This table gives the density and mean nearest-neighbour distance of 7 crystals of four elements. All values were calculated with PBE+D3(BJ) using VASP.

| crystal | density (g/cm³) | mean nearest-neighbour distance (Å) |
|---|---|---|
| ZrHfNbTe6 (Cm) | 7.7 | 2.8332 |
| ZrHf2TiTe8 (P2/m) | 7.6 | 2.8302 |
| GaIn3TeSe3 (Cm) | 5.5 | 2.6141 |
| Mg3Bi2S2Cl8 (C2/m) | 3.8 | 2.5937 |
| HfTiSe3S (Pm) | 6.3 | 2.5268 |
| VSnSe2S2 (P2/m) | 5.2 | 2.4748 |
| ZnIn2Ag2S5 (P3m1) | 4.6 | 2.4160 |

As a rule, though with some exceptions, I find a larger mean nearest-neighbour distance for crystals whose density is higher. This does not hold for VSnSe2S2 and Mg3Bi2S2Cl8. Although the density of VSnSe2S2 is higher (5.2 g/cm³ compared with 3.8 g/cm³), its mean nearest-neighbour distance of 2.4748 Å is smaller than the 2.5937 Å of Mg3Bi2S2Cl8. Of the crystals in the table, 3 contain hafnium. Their mean density is 7.2 g/cm³, while that of the others is 4.8 g/cm³. Whether all of these crystals can be prepared is not something these calculations show. Several exist only as hypothetical structures.